### Calculated minimum direct gaps for crystals of two elements

Below are the calculated minimum direct gaps of 9 crystals of two elements. The calculations used r2SCAN as implemented in GPAW. All crystals were first relaxed with LDA, and the calculations were then performed on the relaxed structures. The mean atomic mass in the table comes from the formula of each crystal rather than from the calculations.

| crystal | minimum direct gap (eV) | mean atomic mass (u) |
|---|---|---|
| PbTe (rock salt) | 0.89 | 167 |
| ZnTe (wurtzite) | 2.08 | 96 |
| ZnSe (wurtzite) | 2.13 | 72 |
| ZnSe (zinc blende) | 2.14 | 72 |
| Na2Te (antifluorite) | 2.87 | 58 |
| K2Se (antifluorite) | 2.94 | 52 |
| GaP (zinc blende) | 2.75 | 50 |
| SnO2 (I4_1/amd) | 2.91 | 50 |
| GeO2 (rutile) | 2.68 | 35 |

Among these crystals, K2Se has the largest minimum direct gap, 2.94 eV, and PbTe has the smallest, 0.89 eV. As a rule, though not without exceptions, the mean atomic mass is lower for crystals whose minimum direct gap is larger. The tendency does not hold for K2Se and GeO2. Although the minimum direct gap of K2Se is larger (2.94 eV compared with 2.68 eV), its mean atomic mass of 52 u is higher than the 35 u of GeO2.